**Calculated longitudinal speed of sound, elastic constant C11 and formation energy of crystals of two elements**

Calculations with PBE in VASP 6.6.1 supply the longitudinal speed of sound, elastic constant C11 and formation energy of the 19 crystals of two elements gathered in the following table.

| crystal | structure | longitudinal speed of sound (km/s) | C11 (GPa) | formation energy (eV/atom) |
|---|---|---|---|---|
| MgO | zinc blende | 8.120 | 144.3 | -2.63 |
| ScP | rock salt | 7.382 | 219.1 | -1.51 |
| VN | WC type | 10.400 | 620.0 | -1.19 |
| AlRu | CsCl type | 6.657 | 317.9 | -0.65 |
| Ta2Ir | I4/mcm | 4.459 | 359.1 | -0.42 |
| PdS | P4_2/m | 4.897 | 159.9 | -0.37 |
| GdTl3 | Cu3Au type | 2.387 | 58.9 | -0.25 |
| YTl3 | Cu3Au type | 2.517 | 62.1 | -0.23 |
| Ga2Co | P4/mmm | 4.999 | 191.1 | -0.23 |
| CsHg2 | cubic Laves | 1.374 | 14.8 | -0.22 |
| Zn3Au | Cu3Au type | 3.253 | 119.2 | -0.11 |
| PtBi2 | I4/mmm | 2.307 | 77.9 | -0.11 |
| YMg | CsCl type | 4.526 | 53.0 | -0.11 |
| WN | WC type | 6.137 | 640.7 | -0.08 |
| MnRu | CsCl type | 6.029 | 293.7 | 0.02 |
| AgPb3 | Cu3Au type | 2.328 | 52.5 | 0.08 |
| CoCu2 | I4/mmm | 5.066 | 267.0 | 0.12 |
| CoAg | P4/nmm | 4.298 | 170.8 | 0.22 |
| MgW2 | cubic Laves | 4.597 | 227.0 | 0.53 |

- A higher elastic constant C11 is, for the most part, accompanied by a higher longitudinal speed of sound.
- For Ta2Ir, the elastic constant C11 of 359.1 GPa exceeds the 144.3 GPa of MgO, yet its longitudinal speed of sound is lower, 4.459 km/s against 8.120 km/s, contrary to the trend.
- Of the crystals listed, VN has the highest longitudinal speed of sound, 10.400 km/s, and CsHg2 the lowest, 1.374 km/s.